Below, the transverse speed of sound, density and minimum optical phonon frequency are listed for 16 crystals that contain sodium. These values were obtained from calculations with PET-OMat-S in UPET 0.3.1. The mean atomic mass in the table was not calculated but follows from the formula of each crystal.

| crystal | structure | transverse speed of sound (km/s) | mean atomic mass (u) | density (g/cm³) | min. optical phonon at Γ (cm⁻¹) |
|---|---|---|---|---|---|
| NaLi2P | Heusler | 3.788 | 16.96 | 1.85 | 180.5 |
| KNa2P | Heusler | 2.409 | 29.01 | 2.01 | 113.3 |
| Na4VO4 | I-4 | 2.784 | 22.99 | 2.12 | 123.8 |
| Na2AlGaS4 | I-4 | 2.353 | 33.87 | 2.40 | 90.6 |
| NaNbCrS4 | P2/m | 2.619 | 42.30 | 3.36 | −86.0 |
| Na5Sb5P6H2 | Cm | 1.849 | 50.65 | 3.55 | 44.3 |
| Na4HgAs2 | R-3m | 1.783 | 63.20 | 3.62 | 35.8 |
| NaGaSe2 | I-42d | 1.601 | 62.66 | 3.76 | 51.6 |
| NaGeI3 | P2_1/m | 0.766 | 95.26 | 3.78 | 17.9 |
| NaInS2 | R-3m | 2.648 | 50.48 | 3.88 | 113.9 |
| NaCuS | P4/nmm | 2.583 | 39.53 | 3.88 | 78.7 |
| NaZn2AlTe4 | I-42m | 1.664 | 86.39 | 4.45 | 39.8 |
| NaLaSbI | P4/mmm | 1.909 | 102.64 | 4.84 | 36.2 |
| NaRhGe3 | I4mm | 1.562 | 68.76 | 5.75 | 85.2 |
| NaIrS2 | P-3m1 | 2.427 | 69.83 | 6.29 | 109.6 |
| NaGdInHg | P4/nmm | 1.538 | 123.91 | 7.84 | 25.7 |

The transverse speed of sound is highest for NaLi2P (3.788 km/s) and lowest for NaGeI3 (0.766 km/s). A tendency can be seen for the mean atomic mass to be lower where the transverse speed of sound is higher. This does not hold for NaInS2 and KNa2P. The transverse speed of sound of NaInS2 is higher (2.648 km/s against 2.409 km/s), but its mean atomic mass is higher, at 50.48 u against 29.01 u. The tendency is also broken by NaLaSbI and NaGaSe2. Although a higher transverse speed of sound is found for NaLaSbI (1.909 km/s, compared with 1.601 km/s for NaGaSe2), its mean atomic mass, 102.64 u, is higher than the 62.66 u of NaGaSe2. A mean transverse speed of sound of 2.682 km/s is found for the 3 crystals that contain phosphorus, compared with 2.018 km/s for the rest. Similar values of transverse speed of sound, 1.562 km/s for NaRhGe3 and 1.538 km/s for NaGdInHg, go here with clearly different mean atomic masses: 68.76 u and 123.91 u. Negative entries in the phonon table are used to mark imaginary frequencies, and such a frequency indicates that the structure is not stable in this form. Whether all of these crystals can actually be made is not shown by such calculations, and some exist only on paper.